**Data set: crystals of space group F222 that contain silicon and their phonon-limited resistivity at 300 K and lattice parameter b**

Each row of the table is one of 9 crystals of space group F222 that contain silicon. The columns give phonon-limited resistivity at 300 K and lattice parameter b, calculated with PBEsol and the unnamed program.

| crystal | resistivity from phonons at 300 K (μΩ cm) | b (Å) |
|---|---|---|
| TiMoSi4 | 23.93 | 8.182 |
| TiWSi4 | 23.40 | 8.194 |
| TiVSi2Ge2 | 16.35 | 8.226 |
| TiTaSi4 | 11.52 | 8.247 |
| TiSiGe | 12.72 | 8.361 |
| HfTiSi4 | 11.75 | 8.376 |
| TiMoSi2Ge2 | 42.32 | 8.397 |
| ZrTiSi4 | 12.81 | 8.420 |
| TiNbSi2Ge2 | 13.63 | 8.429 |

Plotting the phonon-limited resistivity at 300 K against the lattice parameter b would give a scattered picture. In this table the two show no clear connection. Look at the column for the lattice parameter b. Its largest entry, 8.429 Å, is that of TiNbSi2Ge2. Its smallest entry, 8.182 Å, is that of TiMoSi4.